The table lists minimum optical phonon frequency, formation energy and transverse speed of sound for 10 crystals of space group Cc, all calculated with SevenNet-l3i5 in SevenNet 0.13.0.

| crystal | min. optical phonon at Γ (cm⁻¹) | formation energy (eV/atom) | transverse speed of sound (km/s) |
|---|---|---|---|
| CoNi2Ru | 101.1 | 0.09 | 2.793 |
| ZrSiN2O | 120.0 | -1.80 | 3.591 |
| Mg2SiGeO6 | 94.7 | -2.46 | 3.865 |
| NbSbO5 | 108.9 | -1.90 | 3.443 |
| SiGeAs2O | 52.8 | -0.51 | 1.772 |
| HfSiN2O | 109.5 | -1.89 | 3.018 |
| NbBiO5 | 85.6 | -1.59 | 2.649 |
| Zn4SiS6 | 51.6 | -0.71 | 2.711 |
| GeCO4 | 78.6 | -1.23 | 3.082 |
| SiCO4 | 100.3 | -1.80 | 4.244 |

Looking at the transverse speed of sound alone, the range runs from 1.772 km/s for SiGeAs2O to 4.244 km/s for SiCO4. Crystals with a higher transverse speed of sound mostly have a lower formation energy, though not without exceptions. Against the trend, the formation energy of SiCO4 (-1.80 eV/atom) is higher than that of NbSbO5 (-1.90 eV/atom), even though the transverse speed of sound of SiCO4 is higher, 4.244 km/s against 3.443 km/s.